For 16 films that contain phosphorus, we calculated the ionisation energy and electron affinity with PBE+D3 as implemented in CP2K. Structural relaxation was carried out earlier with a separate method, PBEsol.

```
crystal,crystal structure,film,ionisation energy (eV),electron affinity (eV)
Al2InP3(11-20),P3m1,4.0 Å,6.08,3.89
Na3PS4(001),I-43m,17.3 Å,5.83,3.47
MgGeAsP(11-20),R3m,4.0 Å,5.66,4.35
Al5As2P3(100),Imm2,5.9 Å,5.57,5.29
Al5As4P(11-20),R3m,8.0 Å,5.53,4.35
AlInAsP(11-20),P3m1,6.1 Å,5.43,4.59
Al2AsP(11-20),R3m,17.7 Å,5.40,4.39
GaP(110),zinc blende,21.1 Å,5.33,4.27
Hg2P3Cl(001),C2/c,7.5 Å,5.27,5.22
Al2PN(11-20),R3m,5.2 Å,5.22,4.38
AlB2PN2(100),Imm2,5.1 Å,5.17,4.54
GaIn4As2P3(11-20),R3m,6.2 Å,5.10,4.60
GaIn4As3P2(11-20),R3m,8.4 Å,5.03,3.93
In3Sb2P(10-10),–,"12 Å, P at the surface",4.90,4.48
BaLiGaP2(100),I-4m2,7.9 Å,3.95,3.83
Ba2Ag2BiP(11-20),P-6m2,9.4 Å,3.53,2.95
```

The electron affinity does not follow the ionisation energy in any clear way here. Of all crystals listed, Al2InP3(11-20) has the highest ionisation energy (6.08 eV), while Ba2Ag2BiP(11-20) has the lowest ionisation energy (3.53 eV). A similar ionisation energy does not guarantee a similar electron affinity. MgGeAsP(11-20) and Al5As2P3(100) have an ionisation energy of 5.66 eV and 5.57 eV but an electron affinity of 4.35 eV and 5.29 eV.